Here we give the maximum shift of a host atom and outward shift of the neighbours for 17 point defects in crystals that contain tin. These are calculated values, obtained with PET-OMat-S+D3(BJ) in UPET.

```
crystal      crystal structure                                                                               defect  max. shift of a host atom (Å)  mean outward shift of neighbours (Å)
HfSnS4                   P-3m1                                                  Hf-on-Sn antisite, cell of 24 atoms                          0.020                                −0.018
Sn4Se7S                     Pm                                     S-on-Se antisite (site 2 of 7), cell of 24 atoms                          0.025                                −0.021
TiSn2Se2S4               P-3m1                                           S vacancy (next to 3 Sn), cell of 35 atoms                          0.090                                 0.006
Si4SnC5                    R3m                                            C vacancy (site 2 of 5), cell of 39 atoms                          0.114                                −0.039
Ba3ZrSn2O9               P-3m1                                           Ba vacancy (site 2 of 2), cell of 44 atoms                          0.139                                 0.105
SrCa3Hg2Sn2              P-4m2                                                  Ca-on-Hg antisite, cell of 32 atoms                          0.180                                 0.028
Mg2GeSnO6                   R3                                           Mg vacancy (site 1 of 2), cell of 39 atoms                          0.216                                 0.099
Si2SnO6                     C2                                                         Sn vacancy, cell of 35 atoms                          0.224                                −0.015
Cu2ZnSnS4                I-42m                                                         Sn vacancy, cell of 31 atoms                          0.235                                −0.231
TiSnSeS3                  P3m1  S vacancy (site 2 of 3), +1.6% biaxial strain in the (0001) plane, cell of 23 atoms                          0.336                                 0.330
Hf2Sn2Se5S3                 Pm                                            S vacancy (site 2 of 3), cell of 23 atoms                          0.439                                 0.080
CuAgHgSnTe4                I-4                                                         Sn vacancy, cell of 31 atoms                          0.486                                −0.437
ZrSn4S10                 P-3m1                                            S vacancy (site 3 of 5), cell of 44 atoms                          0.674                                 0.045
Sn3SeS5                   P3m1                                            S vacancy (site 2 of 5), cell of 35 atoms                          0.691                                 0.026
SnSe2                        –                                           Sn-on-Se antisite, sheet, cell of 36 atoms                          0.716                                 0.175
Si7SnC8                     Pm                                           Si vacancy (site 5 of 7), cell of 31 atoms                          0.784                                 0.294
HfSn3S8                     Cm                                            S vacancy (site 2 of 8), cell of 23 atoms                          1.166                                −0.082
```

The Hf-on-Sn antisite in HfSnS4 and the S vacancy in HfSn3S8 mark the lower and upper limits of the maximum shift of a host atom, with 0.020 Å and 1.166 Å respectively. No clear relation between maximum shift of a host atom and outward shift of the neighbours shows up in this table.